### Computed Young's modulus, effective hole mass and Debye temperature for a set of crystals that contain aluminium

Calculations with r2SCAN in VASP 6.6.1 yielded the Young's modulus, effective hole mass and Debye temperature of 8 crystals that contain aluminium, which are listed below.

```
crystal,structure,Young's modulus (GPa),hole mass (mₑ),elastic Debye temperature (K)
AlGa2P3,I-4m2,135.60,0.27,476
Al4Sb3P,P-43m,89.70,0.22,334
Al4AsP3,Pm,123.74,0.42,509
Al2CuPSe2,I-4m2,94.65,0.55,363
AlAgS2,P3m1,91.39,0.73,350
AlInAsP,P3m1,96.45,0.24,342
SrAlSnH,P3m1,82.20,0.19,328
AlAgHg2Te4,I-42m,41.66,0.13,160
```

Crystals with a larger effective hole mass tend to have a higher Debye temperature as well. Not all crystals follow this pattern. The effective hole mass is larger for AlAgS2 (0.73 mₑ) than for AlGa2P3 (0.27 mₑ), whereas the Debye temperature of AlAgS2 (350 K) is lower than that of AlGa2P3 (476 K). Among the crystals considered, AlAgS2 has the largest effective hole mass (0.73 mₑ) and AlAgHg2Te4 the smallest (0.13 mₑ).